None of the values in this table are measured. The formation energy and volume per atom of these 12 crystals that contain barium come from r2SCAN calculations carried out in the unnamed plane-wave code.

| crystal | structure | formation energy (eV/atom) | volume per atom (Å³) |
|---|---|---|---|
| BaPt4O8 | R-3m | -0.833 | 16.18 |
| Ba2CuSe3 | P-6 | -1.231 | 39.44 |
| Ba3Ca3GaBiO2 | P-4m2 | -1.539 | 27.09 |
| BaSr3Sb2O | I4mm | -1.845 | 32.10 |
| BaRuO3 | cubic perovskite | -2.018 | 13.01 |
| BaSrO4 | Cmmm | -2.056 | 15.37 |
| Ba2ZrGeO6 | P4/mmm | -2.964 | 13.50 |
| BaZr2SnO6 | I-42m | -3.057 | 14.35 |
| BaHf2PbO6 | P4/mmm | -3.188 | 14.34 |
| Ba3Sr2Ta2Nb2O15 | P3m1 | -3.259 | 13.98 |
| Ba3ZrTi2O9 | P-3m1 | -3.469 | 13.40 |
| Ba2ZrTiO6 | Pmm2 | -3.497 | 13.99 |

Of all the crystals listed, Ba2CuSe3 has the largest volume per atom (39.44 Å³) and BaRuO3 the smallest (13.01 Å³). In most cases, going to a crystal with a higher formation energy also brings a larger volume per atom. A counterexample is BaRuO3, which has a higher formation energy than BaHf2PbO6 (-2.018 eV/atom against -3.188 eV/atom) and still a volume per atom that is smaller (13.01 Å³ against 14.34 Å³).